Below are the calculated volume per atom, Poisson's ratio and Young's modulus of 7 crystals of three elements. All values were obtained with PBEsol in VASP.

\begin{tabular}{lrrrr}
\hline
crystal & structure & volume per atom (Å³) & Poisson's ratio & Young's modulus (GPa) \\
\hline
CsMnH3 & cubic perovskite & 13.898 & 0.200 & 73 \\
Mg2AlPd & F-43m & 16.386 & 0.354 & 77 \\
ScAlAg2 & Heusler & 17.253 & 0.363 & 88 \\
Hf2CoPd & Heusler & 16.401 & 0.403 & 97 \\
NiRuGe2 & Pmn2\_1 & 13.915 & 0.291 & 228 \\
HfGeO4 & I4\_1md & 10.952 & 0.296 & 267 \\
TiSiO4 & Pmmm & 9.178 & 0.265 & 351 \\
\hline
\end{tabular}

At 17.253 Å³, the volume per atom of ScAlAg2 is the largest in the set. That of TiSiO4, 9.178 Å³, is the smallest. Crystals with a larger volume per atom tend to have a higher Poisson's ratio. CsMnH3 and HfGeO4 run against this tendency: CsMnH3 has the larger volume per atom (13.898 Å³ against 10.952 Å³), yet its Poisson's ratio is lower (0.200 against 0.296). Although CsMnH3 and NiRuGe2 differ little in volume per atom, with 13.898 Å³ and 13.915 Å³, the Poisson's ratio is 0.200 for CsMnH3 and 0.291 for NiRuGe2.